Computed distance to the site's neighbours and change in volume per atom of selected point defects in crystals that contain gallium

The table lists the distance to the site's neighbours and change in volume per atom of 11 point defects in crystals that contain gallium, calculated with CHGNet 0.3.0 in the chgnet package.

```
crystal,crystal structure,defect,mean distance to neighbours (Å),change in volume (%)
Al3Ga2As5,R3m,"Ge-doped, cell of 30 atoms",2.52,0.4
GaCuS2,I-42d,"Hg-doped, cell of 32 atoms",2.56,1.4
GaInAs2,P-4m2,"Sn-doped, cell of 32 atoms",2.68,1.6
SrGaCu2,R-3m,12.5% Cd,2.62,1.5
Ga5Sb4P,R3m,6.67% Ge,2.65,0.2
GaAlSb2,P3m1,"Mg-doped, cell of 48 atoms",2.76,0.4
Al2GaIn2P5,Cm,"Mg-doped, cell of 30 atoms",2.52,-0.2
GaSb,zinc blende,12.5% Ge,2.67,-0.1
BaMg14Ga,Amm2,1.79% Sn,3.26,0.1
GaInSbAs,P3m1,11.1% Sn,2.73,0.5
MnGa2S4,I-4,25% Zn,2.36,0.4
```

Values of the change in volume per atom range from -0.2 % for Mg-doped Al2GaIn2P5 to 1.6 % for Sn-doped GaInAs2. Within this set, the change in volume per atom cannot be inferred from the distance to the site's neighbours, as no clear relation between them is seen. A similar distance to the site's neighbours does not imply a similar change in volume per atom: Sn-doped GaInAs2 and Ga5Sb4P with 6.67% Ge, with 2.68 Å and 2.65 Å, have a change in volume per atom of 1.6 % and 0.2 %, respectively.